# Computed electron affinity, minimum direct gap, surface energy relative to the bulk and H2 and ionisation energy for a set of films that contain silicon

This table gives electron affinity, minimum direct gap, surface energy relative to the bulk and H2 and ionisation energy for 10 films that contain silicon. The values are not measured. They were calculated with PBE, using GPAW.

| crystal | crystal structure | film | electron affinity (eV) | minimum direct gap (eV) | surface energy against bulk and H2 (J/m²) | ionisation energy (eV) |
|---|---|---|---|---|---|---|
| SiGe(10-10) | R-3m | 5.7 Å, H-capped | 3.35 | 1.60 | 0.34 | 4.944 |
| Si5Ge(11-20) | P3m1 | 7.8 Å, H-capped | 3.49 | 1.24 | 0.15 | 4.726 |
| SiC(10-10) | wurtzite | 8.0 Å, H-capped | 1.99 | 3.14 | −0.06 | 4.976 |
| Si3Ge2Sn(100) | Imm2 | 6.1 Å, H-capped | 3.53 | 1.09 | 0.22 | 4.621 |
| Si3Sn(100) | Pmma | 4.0 Å, H-capped | 3.49 | 1.35 | 0.15 | 4.843 |
| SiSn(110) | zinc blende | 10.7 Å, H-capped | 3.60 | 1.13 | 0.28 | 4.559 |
| SiGe2Sn(110) | I-42d | 8.4 Å, H-capped | 3.57 | 1.19 | 0.34 | 4.590 |
| SiGe5(11-20) | P3m1 | 6.1 Å, H-capped | 3.40 | 1.52 | 0.29 | 4.672 |
| SiGe2(100) | C2/m | 6.0 Å, H-capped | 3.14 | 1.51 | 0.25 | 4.618 |
| SiGe3(11-20) | P3m1 | 4.0 Å, H-capped | 2.86 | 2.95 | 0.27 | 5.460 |

Of all crystals in the table, SiC(10-10) has the largest minimum direct gap and Si3Ge2Sn(100) the smallest. Crystals with a larger minimum direct gap mostly have a smaller electron affinity. This is a tendency, not a strict rule. Compare SiGe(10-10) and SiGe2(100). SiGe(10-10) has the larger minimum direct gap, 1.60 eV against 1.51 eV. Its electron affinity, however, is larger: 3.35 eV against 3.14 eV. Split the table in two groups. The 4 crystals that contain tin have a mean minimum direct gap of 1.19 eV, and all others have a mean of 1.99 eV.